For 11 crystals of three elements, I give the volume per atom, Fermi velocity and density below. These are calculated values, obtained with r2SCAN as implemented in the unnamed plane-wave code.

\begin{tabular}{lrrrr}
\hline
crystal & structure & volume per atom (Å³) & mean Fermi velocity (×10⁵ m/s) & density (g/cm³) \\
\hline
NiSiC & half-Heusler & 10.52 & 4.9 & 5.197 \\
Nb2CN & R-3m & 11.08 & 7.7 & 7.939 \\
AlCuRu2 & Pmm2 & 13.26 & 2.9 & 9.166 \\
InNiCu2 & P4/mmm & 13.34 & 6.3 & 9.352 \\
Ta2CoNi & Pmmm & 13.93 & 4.1 & 14.293 \\
Al2PtMo & P4/mmm & 14.59 & 3.1 & 9.815 \\
Li2PtSb & F-43m & 15.69 & 8.6 & 8.750 \\
TaRu2Sn & Heusler & 15.97 & 2.1 & 13.044 \\
ScNbMo2 & P2/m & 17.31 & 4.2 & 7.908 \\
TmInAg2 & Heusler & 20.99 & 1.4 & 9.879 \\
GaInSb2 & C2/m & 25.37 & 10.6 & 7.005 \\
\hline
\end{tabular}

The highest Fermi velocity in the table belongs to GaInSb2, at 10.6 ×10⁵ m/s, and the lowest to TmInAg2, at 1.4 ×10⁵ m/s. The density and the Fermi velocity tend to move in opposite directions in this table. Compare Li2PtSb with NiSiC: Li2PtSb has the higher density (8.750 g/cm³ versus 5.197 g/cm³), but a Fermi velocity (8.6 ×10⁵ m/s) that is higher than that of NiSiC (4.9 ×10⁵ m/s). Likewise, InNiCu2 and ScNbMo2 do not follow the pattern. The higher density belongs to InNiCu2 (9.352 g/cm³ vs. 7.908 g/cm³ for ScNbMo2), while the Fermi velocity of InNiCu2, 6.3 ×10⁵ m/s, is higher than that of ScNbMo2, 4.2 ×10⁵ m/s.